For 12 crystals that contain germanium, we worked out the volume per atom and density. The method was PBE, and the program was VASP. The table shows the values. The column with the mean atomic mass needs no calculation. The formula is enough to find it.

```
crystal           mean atomic mass (u)  volume per atom (Å³)  density (g/cm³)
PtGe3 (P4_2/nmc)                 103.2                  18.4            9.333
Ni2Ge (P6/mmm)                    63.3                  12.4            8.448
NiGe (P4/mmm)                     65.7                  13.2            8.260
Tl3Ge2H (P-6m2)                  126.6                  26.6            7.889
GeSn2 (I4/mcm)                   103.3                  25.7            6.675
Ge2BiP3 (P-3m1)                   74.5                  19.6            6.324
In3GeO2 (P6mm)                    74.8                  19.9            6.230
Ge2TeO4 (P-4m2)                   48.1                  15.2            5.275
LiGe2P3 (P-4m2)                   40.9                  16.6            4.099
Si4Ge (P6_3/mmc)                  37.0                  15.9            3.854
GeCl2 (Cmmm)                      47.8                  28.4            2.795
K3Ge (P4/mmm)                     47.5                  42.0            1.879
```

Of all the crystals, PtGe3 has the highest density (9.333 g/cm³). K3Ge has the lowest density (1.879 g/cm³). The density and the mean atomic mass tend to rise together. A crystal with a higher density usually has a higher mean atomic mass too. Ni2Ge does not fit the trend when compared with GeSn2. It has the higher density of the two (8.448 g/cm³ and 6.675 g/cm³). However, its mean atomic mass is lower (63.3 u and 103.3 u). The atoms of GeSn2 are heavier than those of Ni2Ge. Still, GeSn2 has the lower density. This is because each atom takes more space, 25.7 Å³ against 12.4 Å³. Densities from PBE are usually slightly too low. This is because its volumes are slightly larger than measured.